We calculated the mean nearest-neighbour distance and density of states near the Fermi level of 10 crystals of space group R-3m that contain tin with LDA. The runs were done in VASP. The table below collects the results. We list the mean atomic mass for reference. It derives from the formula, not from the calculations.

| crystal | mean nearest-neighbour distance (Å) | mean atomic mass (u) | DOS within 0.2 eV of the Fermi level (states/eV per atom) |
|---|---|---|---|
| SnP | 2.5362 | 75 | 0.094 |
| SnC | 1.8624 | 65 | 0.134 |
| GeSn | 2.5440 | 96 | 0.171 |
| TiSnN2 | 2.1938 | 49 | 0.176 |
| La2GaAg4Sn | 2.9259 | 112 | 0.276 |
| NaSn2As2 | 2.7412 | 82 | 0.314 |
| Sn2CO | 2.4002 | 66 | 0.381 |
| CoNiSn4 | 2.6233 | 99 | 0.389 |
| In2CuIrSn2 | 2.6975 | 120 | 0.458 |
| Ni3Sn2S2 | 2.2970 | 68 | 0.485 |

Crystals with a higher mean atomic mass tend to have a larger mean nearest-neighbour distance. The trend is not strict. CoNiSn4 and NaSn2As2 run against this trend. CoNiSn4 has the higher mean atomic mass (99 u against 82 u). Yet its mean nearest-neighbour distance is smaller (2.6233 Å against 2.7412 Å). The mean nearest-neighbour distance reaches its maximum of 2.9259 Å for La2GaAg4Sn. Its minimum, 1.8624 Å, belongs to SnC. With mean atomic masses of 65 u and 66 u, SnC and Sn2CO are almost equal in mean atomic mass. Their mean nearest-neighbour distances, 1.8624 Å and 2.4002 Å, are well apart.